A table of lattice parameter a and band gap for crystals of space group P3m1 that contain antimony

Here we have 13 crystals of space group P3m1 that contain antimony, and for each one the lattice parameter a and band gap were calculated with HSE06, using the unnamed code.

| crystal | a (Å) | band gap (eV) |
|---|---|---|
| RbGaSbH | 4.3933 | 1.3 |
| Al6SbAs4P | 4.0398 | 1.2 |
| GaB2SbAs2 | 3.6900 | 1.0 |
| AlIn3Sb4 | 4.5487 | 0.7 |
| Al2GaSbAs2 | 4.1335 | 0.7 |
| Ga6SbAs4P | 4.0343 | 0.4 |
| Al2Ga4Sb3P3 | 4.0947 | 0.2 |
| LaZnAuSb2 | 4.6197 | 0.2 |
| InAu2PdSb | 4.1919 | 0.0 |
| NiAuSnSb | 4.1200 | 0.0 |
| AlIn5Sb3As3 | 4.4257 | 0.0 |
| AlIn3Sb3N | 4.2852 | 0.0 |
| GaIn2SbAs2 | 4.3256 | 0.0 |

Of all the crystals here, the lattice parameter a is largest for LaZnAuSb2 (4.6197 Å) and smallest for GaB2SbAs2 (3.6900 Å). Sorting by lattice parameter a leaves the band gaps scattered, so for this set there is no clear link between them. For Al6SbAs4P and Ga6SbAs4P the lattice parameter a barely differs (4.0398 Å, 4.0343 Å), whereas the band gap clearly does (1.2 eV, 0.4 eV).